## Crystals of three elements, calculated shear modulus, elastic constant C12 and elastic constant C11

We ran PET-MAD-S 1.6 calculations in UPET for 7 crystals of three elements and report their shear modulus, elastic constant C12 and elastic constant C11 in the following table.

```json
[
  {"crystal": "GaPO4", "structure": "I-4", "shear modulus (GPa)": 20.32, "C12 (GPa)": -10.06, "C11 (GPa)": 59},
  {"crystal": "ZnGeTe2", "structure": "R-3m", "shear modulus (GPa)": 31.27, "C12 (GPa)": 32.74, "C11 (GPa)": 95},
  {"crystal": "Zn2TeS", "structure": "P3m1", "shear modulus (GPa)": 28.04, "C12 (GPa)": 39.94, "C11 (GPa)": 96},
  {"crystal": "Ge2SeS", "structure": "P4/mmm", "shear modulus (GPa)": 35.31, "C12 (GPa)": 61.49, "C11 (GPa)": 103},
  {"crystal": "ThBrN", "structure": "P4/nmm", "shear modulus (GPa)": 39.08, "C12 (GPa)": 47.71, "C11 (GPa)": 161},
  {"crystal": "TiIr2W", "structure": "P4/mmm", "shear modulus (GPa)": 92.56, "C12 (GPa)": 138.67, "C11 (GPa)": 415},
  {"crystal": "VMoC2", "structure": "P4/mmm", "shear modulus (GPa)": 141.01, "C12 (GPa)": 262.76, "C11 (GPa)": 441}
]
```

As a rule, the elastic constant C11 tends to be higher where the elastic constant C12 is higher. An example that does not fit is Ge2SeS, whose elastic constant C12 (61.49 GPa) is higher than that of ThBrN (47.71 GPa), although its elastic constant C11 (103 GPa) is lower than that of ThBrN (161 GPa). Of all entries, VMoC2 has the highest elastic constant C12 (262.76 GPa), while GaPO4 has the lowest (-10.06 GPa).